## Bulk modulus, density, Debye temperature and Young's modulus of crystals that contain germanium from calculation

Using the unnamed code with r2SCAN, we calculated the bulk modulus, density, Debye temperature and Young's modulus of 17 crystals that contain germanium, and the results are collected in the table.

| crystal | structure | bulk modulus (GPa) | density (g/cm³) | elastic Debye temperature (K) | Young's modulus (GPa) |
|---|---|---|---|---|---|
| Li2GeSe3 | Cm | 23.1 | 3.73 | 189 | 26.23 |
| Ta4GeC3 | P-43m | 181.8 | 10.71 | 210 | 75.04 |
| GeSnSeS3 | C2/m | 49.2 | 4.50 | 307 | 77.12 |
| SiGe3Sn2 | Imm2 | 62.1 | 5.14 | 324 | 106.03 |
| Ge11Pb | P3m1 | 63.8 | 5.75 | 314 | 106.83 |
| Si4GeSn3 | P-43m | 67.3 | 4.37 | 361 | 112.00 |
| Si3Ge | Fmm2 | 82.9 | 2.98 | 483 | 124.09 |
| Si7Ge4Pb | Cm | 78.5 | 4.31 | 417 | 133.21 |
| Si3Ge5 | P-43m | 81.1 | 4.28 | 447 | 147.51 |
| Th2SiGeO8 | I-4m2 | 172.3 | 6.88 | 402 | 155.28 |
| Si5Ge3 | P-43m | 87.6 | 3.54 | 511 | 156.37 |
| Sc2GeO5 | C2/c | 153.8 | 3.97 | 589 | 176.64 |
| Si7Ge3SnC5 | Cm | 127.5 | 4.24 | 584 | 196.14 |
| ReGe2 | I4/mmm | 186.3 | 12.37 | 376 | 245.87 |
| Sr2HfGeO6 | Fm-3m | 188.0 | 7.04 | 575 | 283.64 |
| Mo3Ge | Pm-3n | 252.6 | 9.96 | 484 | 330.60 |
| WMoSi2Ge2 | P4mm | 203.0 | 9.38 | 588 | 412.18 |

Among all entries, Mo3Ge shows the highest bulk modulus (252.6 GPa) and Li2GeSe3 the lowest (23.1 GPa). As a rule, though not always, the entries with a higher Young's modulus also show a higher bulk modulus. For Si7Ge4Pb (Young's modulus 133.21 GPa, bulk modulus 78.5 GPa) and Ta4GeC3 (Young's modulus 75.04 GPa, bulk modulus 181.8 GPa), the tendency fails: the higher Young's modulus belongs to Si7Ge4Pb, yet its bulk modulus is lower. Crystals that contain oxygen, 3 in all, reach a mean bulk modulus of 171.4 GPa. The remaining ones come to 110.5 GPa. Calculations like these say nothing about whether all the crystals can be made. Some of them exist only on paper.